Minimum direct gaps of crystals of space group Pmmm that contain oxygen

We calculate the minimum direct gaps of 9 crystals of space group Pmmm that contain oxygen with r2SCAN, running VASP, and collect the results in this table. Before these calculations, we relax all crystal structures with PBEsol. The mean atomic mass column needs only the formula of each crystal, not a calculation.

\begin{tabular}{lrr}
\hline
crystal & minimum direct gap (eV) & mean atomic mass (u) \\
\hline
TiGeO4 & 1.91 & 30.75 \\
TiSn3O8 & 1.45 & 44.33 \\
ZrHfSiSnO8 & 2.26 & 45.38 \\
GeSn3O8 & 0.35 & 46.40 \\
BaMgZrHfO6 & 2.77 & 52.73 \\
BaCaZrHfO6 & 4.05 & 54.31 \\
Hf3SiO8 & 2.08 & 57.63 \\
BaSrZrHfO6 & 4.06 & 59.07 \\
BaZrSnPbO6 & 3.85 & 65.05 \\
\hline
\end{tabular}

BaSrZrHfO6 has the largest minimum direct gap in the table, at 4.06 eV, and GeSn3O8 has the smallest, at 0.35 eV. A larger minimum direct gap generally goes with a higher mean atomic mass in this table. TiGeO4 and GeSn3O8 run against this tendency: TiGeO4 has the larger minimum direct gap (1.91 eV against 0.35 eV), yet its mean atomic mass is lower (30.75 u against 46.40 u). The mean minimum direct gap is 3.68 eV among the 4 crystals that contain barium and 1.61 eV among the others.